## Table of density and volume per atom for crystals that contain nitrogen

I ran PET-MAD-S 1.6 calculations in UPET for 7 crystals that contain nitrogen. The table gives their density and volume per atom.

| crystal | density (g/cm³) | volume per atom (Å³) |
|---|---|---|
| Sc3AlN (Pm-3m) | 3.4 | 17.086 |
| AgCNO (R3m) | 4.1 | 15.086 |
| YScAlN3 (Imm2) | 4.8 | 11.589 |
| In2SbN (Cm) | 6.5 | 23.399 |
| HfGe2N4 (R3m) | 8.1 | 11.085 |
| Nb4CN3 (C2/m) | 8.1 | 10.855 |
| TaNb4N5 (Amm2) | 9.5 | 10.917 |

Crystals with a larger volume per atom mostly have a lower density. It is a tendency, not a strict rule. Against this, In2SbN has a larger volume per atom than AgCNO (23.399 Å³ against 15.086 Å³). Its density, 6.5 g/cm³, is higher than that of AgCNO, 4.1 g/cm³. The higher density of In2SbN comes from the weight of its atoms. Their average mass is 91.35 u, compared with 37.47 u for AgCNO. This holds even though In2SbN has the larger volume per atom. Density is mean atomic mass divided by volume per atom, and here the mass ratio is larger than the volume ratio.